We calculated transverse speed of sound, shear modulus and volume per atom for 11 crystals that contain silver. The method was PET-OMAD-S, and the program was UPET 0.3.1.

```
crystal             transverse speed of sound (km/s)  shear modulus (GPa)  volume per atom (Å³)
AgPtIr3 (R3m)                                    2.5                122.8                  14.7
AgMo (Cmmm)                                      2.3                 59.0                  15.7
AgMo3 (P4/mmm)                                   2.3                 56.3                  15.7
Ag3Pd (Cu3Au type)                               1.9                 41.2                  16.0
CuAg11Sn4 (Fmm2)                                 1.6                 26.5                  17.8
GaAg2BSe3S (P1)                                  1.9                 21.5                  20.5
AgBiS2 (R-3m)                                    1.6                 19.9                  21.2
LiLaAg2 (P4/mmm)                                 1.5                 15.1                  22.9
Li4Ag2PbBi (R3m)                                 1.4                 15.1                  18.6
KAg3Br4 (Pm-3m)                                  1.4                 10.7                  25.1
Ag5IBrCl3 (Imm2)                                 1.2                  8.8                  22.1
```

KAg3Br4 has the largest volume per atom in the table, at 25.1 Å³. AgPtIr3 has the smallest, at 14.7 Å³. On the whole, the shear modulus drops as the volume per atom rises. One exception involves AgBiS2 and Li4Ag2PbBi. Of the two, AgBiS2 has the larger volume per atom, 21.2 Å³ to 18.6 Å³. Its shear modulus, at 19.9 GPa, is higher than the 15.1 GPa of Li4Ag2PbBi.